Crystals that contain nitrogen and their calculated volume per atom, effective electron mass, band gap and density

The following table presents calculated values of the volume per atom, effective electron mass, band gap and density for 7 crystals that contain nitrogen. The calculations were performed in VASP with SG4.

| crystal | volume per atom (Å³) | electron mass (mₑ) | band gap (eV) | density (g/cm³) |
|---|---|---|---|---|
| Al4GaAs3N2 (I-4m2) | 17.029 | 0.2 | 0.97 | 4.20 |
| Al2AsN (Cm) | 15.309 | 0.2 | 1.24 | 3.87 |
| MgGeN2 (I-42d) | 11.687 | 0.2 | 2.58 | 4.44 |
| Al6AsN5 (P31m) | 11.856 | 0.3 | 2.69 | 3.58 |
| HfCdN2 (I4_1/amd) | 12.469 | 0.2 | 0.64 | 10.62 |
| Al6As5N (P31m) | 19.968 | 0.1 | 0.66 | 3.82 |
| AlN (wurtzite) | 10.389 | 0.3 | 4.06 | 3.28 |

Of the crystals in the table, AlN has the largest band gap (4.06 eV) and HfCdN2 the smallest (0.64 eV). A tendency can be observed for the effective electron mass to be larger in crystals whose band gap is larger, though not without exceptions. The tendency does not hold for Al6As5N and HfCdN2. The band gap is 0.66 eV for Al6As5N and 0.64 eV for HfCdN2, but the effective electron mass of Al6As5N, 0.1 mₑ, is smaller than the 0.2 mₑ of HfCdN2.